### Calculated minimum direct gaps of crystals that contain beryllium

For 8 crystals that contain beryllium, I calculated the minimum direct gaps with r2SCAN+rVV10 as implemented in VASP. The results are collected in the following table. All calculations used structures that had previously been relaxed with r2SCAN. The column with the mean atomic mass is determined by the formula of each crystal rather than by the calculations.

```
crystal,structure,minimum direct gap (eV),mean atomic mass (u)
BeO,P4_2/mnm,8.01,12.5
BeF2,P3_121,9.44,15.7
ZnBeS2,Pmc2_1,3.85,34.6
MgBeHgS3,P3m1,1.64,55.0
BeGeAs2,I-42d,1.34,57.9
ZnBeSe2,Pmc2_1,2.94,58.1
BeSnAs2,I-42d,1.19,69.4
ZnBeTe2,Pmc2_1,2.31,82.4
```

Of the crystals in the table, BeF2 has the largest minimum direct gap (9.44 eV) and BeSnAs2 the smallest (1.19 eV). In general, the minimum direct gap is smaller where the mean atomic mass is higher, though not in every case.

The tendency does not hold for ZnBeSe2 and MgBeHgS3. The mean atomic mass of ZnBeSe2 is higher (58.1 u, against 55.0 u for MgBeHgS3). Its minimum direct gap is larger (2.94 eV, against 1.64 eV). For the series ZnBeS2 3.85 eV, ZnBeSe2 2.94 eV, ZnBeTe2 2.31 eV, in which a single element moves down its group, I find a minimum direct gap that decreases at each step.